**Computed change in volume per atom, distance to the site's neighbours and substitution energy of silver-doped crystals that contain platinum**

Using MACE and MACE-MPA-0, we determined the change in volume per atom, distance to the site's neighbours and substitution energy of 7 silver-doped crystals that contain platinum. The table summarizes these results.

| crystal | crystal structure | defect | change in volume (%) | mean distance to neighbours (Å) | substitution energy (eV) |
|---|---|---|---|---|---|
| PdPtSi | half-Heusler | Ag-doped, cell of 24 atoms | 1.0 | 2.543 | 1.5 |
| Ti2PdPt9 | P4/mmm | Ag-doped, cell of 24 atoms | 0.5 | 2.826 | 1.2 |
| FeNi6Pt | Fm-3m | Ag-doped, cell of 32 atoms | 0.4 | 2.576 | 1.5 |
| AlPt3 | P4/mbm | Ag-doped, cell of 32 atoms | 0.3 | 2.864 | 0.8 |
| Pt | fcc | Ag-doped, cell of 27 atoms | 0.1 | 2.811 | 0.2 |
| AuPt3 | Cmmm | Ag-doped, cell of 32 atoms | −0.2 | 2.828 | −0.2 |
| YPtBi | half-Heusler | Ag-doped, cell of 24 atoms | −0.7 | 2.919 | 1.6 |

The substitution energy and the change in volume per atom did not follow each other in any evident way. Among these crystals, the substitution energy was highest for Ag-doped YPtBi, with 1.6 eV, and lowest for Ag-doped AuPt3, with −0.2 eV.

Neutral defects were assumed throughout. Atoms added or removed were exchanged with the pure elements when computing defect energies.